Crystals that contain copper: volume per atom, elastic constant C11 and elastic constant C12

With LDA in VASP 6.6.1, we calculate the volume per atom, elastic constant C11 and elastic constant C12 of 6 crystals that contain copper and list them below.

\begin{tabular}{lrrrr}
\hline
crystal & structure & volume per atom (Å³) & C11 (GPa) & C12 (GPa) \\
\hline
Cu2S & Pn-3m & 18.7 & 83 & 82.8 \\
AlCuAg & half-Heusler & 16.0 & 127 & 102.0 \\
AlCu & CsCl type & 12.6 & 131 & 139.5 \\
ZnCu & CsCl type & 11.9 & 159 & 148.2 \\
CuPd & CsCl type & 12.6 & 231 & 191.3 \\
Al5Ni2Cu2Pt & P3m1 & 13.7 & 238 & 107.3 \\
\hline
\end{tabular}

The volume per atom is largest for Cu2S and smallest for ZnCu: 18.7 Å³ against 11.9 Å³. On the whole, the crystals with the higher elastic constant C12 have the smaller volume per atom. Compare CuPd and ZnCu. The elastic constant C12 of CuPd is higher, 191.3 GPa against 148.2 GPa, but its volume per atom is larger: 12.6 Å³ against 11.9 Å³.